For 16 crystals that contain copper, the maximum zone-centre phonon frequency without LO shift and elastic constant C44 were calculated with PBE in CP2K 2026.2. The values are collected in the following table.

```
crystal                max. phonon at Γ, no LO shift (cm⁻¹)  C44 (GPa)
Al2CuRh (Heusler)                                    290.93       94.0
GaCuSi (half-Heusler)                                251.23        8.4
Al2CuRu (P4/mmm)                                     397.03       99.7
NiCu2 (fluorite)                                     253.14       11.1
Al2CuIr (P4/mmm)                                     379.47      108.4
Al2NiCu (P4/mmm)                                     340.61      105.7
ScInCu2O4 (P-3m1)                                    695.60       18.5
ScGaCu2O4 (P-3m1)                                    713.47       25.7
AlGaCu2Se4 (P-3m1)                                   365.83        4.0
GaCd2CuS4 (I-42m)                                    319.14       31.8
AlNiCu (I4mm)                                        295.85      106.8
CuAuSnBi (P3m1)                                      191.05       27.0
CuPtSb (half-Heusler)                                167.71       11.7
HfCu2HgS4 (I-42m)                                    359.93       18.9
Ti2AlCuO6 (R3)                                       696.88       65.6
GaInCu2O4 (P-3m1)                                    687.91       23.2
```

Here the maximum zone-centre phonon frequency without LO shift varies without clear regard to the elastic constant C44. Averaged over the 4 crystals that contain oxygen, the maximum zone-centre phonon frequency without LO shift is 698.47 cm⁻¹. For the remaining crystals the mean is 300.99 cm⁻¹. With 713.47 cm⁻¹, the maximum zone-centre phonon frequency without LO shift of ScGaCu2O4 is the highest in the table. That of CuPtSb, 167.71 cm⁻¹, is the lowest.